### Summary: maximum zone-centre phonon frequency without LO shift and mean nearest-neighbour distance of crystals that contain antimony

For 16 crystals that contain antimony I computed the maximum zone-centre phonon frequency without LO shift and mean nearest-neighbour distance with SevenNet-0 in SevenNet. The table gives the results.

| crystal | structure | max. phonon at Γ, no LO shift (cm⁻¹) | mean nearest-neighbour distance (Å) |
|---|---|---|---|
| PbSb2Te4 | I-4m2 | 100 | 3.07 |
| GaInSb2 | C2/m | 108 | 2.90 |
| AlIn3Tl2Sb6 | C222 | 255 | 2.82 |
| AlIn5Sb6 | Cm | 270 | 2.82 |
| AlGaIn2Sb4 | Cm | 276 | 2.75 |
| CuSbSe2 | R-3m | 154 | 2.74 |
| LiIn3Ni6Sb3 | P-6m2 | 334 | 2.65 |
| Ni3Sb | Cu3Au type | 196 | 2.63 |
| CuAgSi4Sb6 | Cm | 318 | 2.61 |
| GaIn2SbAs2 | Imm2 | 197 | 2.60 |
| GeSnSb4S8 | Cm | 277 | 2.50 |
| Ga2In2SbP3 | Pm | 323 | 2.48 |
| Al5SbAs2P2 | R3m | 398 | 2.43 |
| SrDyMgSbO6 | F-43m | 827 | 2.19 |
| Al4SbPN2 | P3m1 | 652 | 2.15 |
| CdSiSbN | P3m1 | 787 | 2.07 |

As a tendency, the crystals whose maximum zone-centre phonon frequency without LO shift is higher have a smaller mean nearest-neighbour distance. An exception to this tendency: AlIn5Sb6 has a maximum zone-centre phonon frequency without LO shift of 270 cm⁻¹, above the 196 cm⁻¹ of Ni3Sb, but its mean nearest-neighbour distance (2.82 Å) is larger than that of Ni3Sb (2.63 Å). I also see the tendency broken for AlGaIn2Sb4 against GaIn2SbAs2. With 276 cm⁻¹, AlGaIn2Sb4 has a higher maximum zone-centre phonon frequency without LO shift than GaIn2SbAs2 (197 cm⁻¹), while its mean nearest-neighbour distance (2.75 Å) is larger than that of GaIn2SbAs2 (2.60 Å). PbSb2Te4 has the largest mean nearest-neighbour distance in the table (3.07 Å), and CdSiSbN has the smallest mean nearest-neighbour distance (2.07 Å). The calculations say nothing about whether each of these crystals can actually be made. Some are known only on paper.